Below you'll find 9 crystals of space group R3 with their band gap and effective electron mass. These are calculated values. The method was PBE, run in FLEUR.

```
crystal	band gap (eV)	electron mass (mₑ)
TaNbAg2O6	2.04	0.850
ScGa2BiO6	2.71	0.714
LaAl2BiO6	3.25	0.388
Sc2GaInO6	3.09	0.426
LaGa2BiO6	2.96	0.668
AlBi3O6	2.34	1.562
YScAlInO6	3.74	0.456
Na2TaNbO6	2.74	0.728
YAl2GaO6	4.07	0.380
```

Band gap and effective electron mass mostly move in opposite directions. Where the band gap is larger, the effective electron mass is usually smaller. Compare AlBi3O6 with TaNbAg2O6. AlBi3O6 has the larger band gap of the two, 2.34 eV against 2.04 eV. Its effective electron mass is still larger, 1.562 mₑ against 0.850 mₑ. Averaged over the 4 crystals that contain aluminium, the band gap is 3.35 eV. For the rest it is 2.71 eV.